**Maximum atomic spin moment and density of states near the Fermi level of crystals that contain sulfur**

We report the maximum atomic spin moment and density of states near the Fermi level of 10 crystals that contain sulfur. The values were obtained from PBE calculations in SIESTA 5.4.2. Before these calculations, the structures were relaxed with PBEsol, which is a different method.

```json
[
  {"crystal": "Sr2FeSO6", "structure": "Fm-3m", "max. spin moment of an atom (μB)": 3.46, "DOS within 0.2 eV of the Fermi level (states/eV per atom)": 0.43},
  {"crystal": "BaCr2Sb2S", "structure": "P4/mmm", "max. spin moment of an atom (μB)": 3.31, "DOS within 0.2 eV of the Fermi level (states/eV per atom)": 0.38},
  {"crystal": "LaFeS3", "structure": "cubic perovskite", "max. spin moment of an atom (μB)": 2.34, "DOS within 0.2 eV of the Fermi level (states/eV per atom)": 0.73},
  {"crystal": "VSnS4", "structure": "Cmmm", "max. spin moment of an atom (μB)": 1.17, "DOS within 0.2 eV of the Fermi level (states/eV per atom)": 0.38},
  {"crystal": "NbVS4", "structure": "P2/m", "max. spin moment of an atom (μB)": 1.17, "DOS within 0.2 eV of the Fermi level (states/eV per atom)": 0.56},
  {"crystal": "CrMoSi2S2", "structure": "P2/m", "max. spin moment of an atom (μB)": 1.15, "DOS within 0.2 eV of the Fermi level (states/eV per atom)": 0.62},
  {"crystal": "BaTi2Sb2S", "structure": "P4/mmm", "max. spin moment of an atom (μB)": 0.83, "DOS within 0.2 eV of the Fermi level (states/eV per atom)": 0.78},
  {"crystal": "Na5NiSO2", "structure": "P4/mmm", "max. spin moment of an atom (μB)": 0.76, "DOS within 0.2 eV of the Fermi level (states/eV per atom)": 0.61},
  {"crystal": "BaRu2Sb2S", "structure": "P4/mmm", "max. spin moment of an atom (μB)": 0.61, "DOS within 0.2 eV of the Fermi level (states/eV per atom)": 0.82},
  {"crystal": "TaVS2", "structure": "R-3m", "max. spin moment of an atom (μB)": 0.48, "DOS within 0.2 eV of the Fermi level (states/eV per atom)": 1.03}
]
```

Of all crystals listed, Sr2FeSO6 has the largest maximum atomic spin moment (3.46 μB), while TaVS2 has the smallest maximum atomic spin moment (0.48 μB). Crystals with a larger maximum atomic spin moment tend to have a lower density of states near the Fermi level. The tendency does not hold for LaFeS3 and Na5NiSO2. Although LaFeS3 has a larger maximum atomic spin moment, 2.34 μB compared with 0.76 μB, its density of states near the Fermi level of 0.73 states/eV per atom is higher than the 0.61 states/eV per atom of Na5NiSO2.